Calculated density of states near the Fermi level and surface energy of films with (110) faces

The table lists the density of states near the Fermi level and surface energy of 13 films with (110) faces, calculated with PBEsol in FLEUR.

| crystal | crystal structure | film | DOS within 0.2 eV of the Fermi level (states/eV per atom) | surface energy (J/m²) |
|---|---|---|---|---|
| Ni(110) | fcc | 12.2 Å | 1.7 | 2.7 |
| Al2RhRu(110) | P4/mmm | 4.2 Å | 1.0 | 2.6 |
| PtRh(110) | P4/mmm | 5.8 Å | 1.8 | 2.5 |
| NiCu(110) | P4/mmm | 10.5 Å | 1.6 | 2.3 |
| FeNi2Pt(110) | Pmmm | 6.3 Å | 1.0 | 2.1 |
| FeNiPt2(110) | Pmmm | 8.6 Å | 1.1 | 2.0 |
| Hf(110) | fcc | 18.7 Å | 1.4 | 1.9 |
| Zr2Cu(110) | I4/mmm | 11.3 Å | 1.0 | 1.9 |
| ZnCuPt2(110) | Heusler | 4.2 Å | 0.6 | 1.8 |
| HfTi2N3(110) | I4/mmm | 8.7 Å | 0.5 | 1.6 |
| CoSi2(110) | P4/mmm | 7.6 Å | 0.4 | 1.4 |
| ZrCd2(110) | I4/mmm | 11.0 Å | 0.8 | 1.3 |
| LuS(110) | rock salt | 7.5 Å | 0.4 | 1.2 |

As a tendency, the density of states near the Fermi level is higher in those crystals whose surface energy is higher. Al2RhRu(110) and Hf(110) go against this tendency: Al2RhRu(110) has the higher surface energy of the two (2.6 J/m² against 1.9 J/m²), yet its density of states near the Fermi level, 1.0 states/eV per atom, is lower than that of Hf(110), 1.4 states/eV per atom. The 4 crystals that contain nickel have a mean density of states near the Fermi level of 1.4 states/eV per atom, the others one of 0.9 states/eV per atom.